VASP 6.6.1 calculations with SCAN gave the effective electron mass and band gap of the 8 crystals that contain oxygen set out in the table. These runs used structures relaxed previously with r2SCAN.

| crystal | electron mass (mₑ) | band gap (eV) |
|---|---|---|
| Mg4HfSnO8 (P2/m) | 0.42 | 4.2 |
| KHf2BiO6 (Amm2) | 1.13 | 3.9 |
| CaSn2PbO6 (I-42m) | 0.39 | 2.2 |
| Li2TaNbO6 (C2) | 1.78 | 4.1 |
| ZrHf3O8 (P1) | 1.94 | 4.6 |
| Si2Sb3AsO14 (P3) | 0.48 | 2.5 |
| ScInO3 (R-3c) | 0.36 | 2.5 |
| Hf2TaAlO8 (I-4) | 1.33 | 3.9 |

The effective electron mass is largest for ZrHf3O8 (1.94 mₑ) and smallest for ScInO3 (0.36 mₑ). Taken across the table, the crystals with the larger band gap mostly show the larger effective electron mass too. Compare Mg4HfSnO8 and Hf2TaAlO8. Although Mg4HfSnO8 has the larger band gap (4.2 eV, with 3.9 eV for Hf2TaAlO8), its effective electron mass is smaller, at 0.42 mₑ against 1.33 mₑ.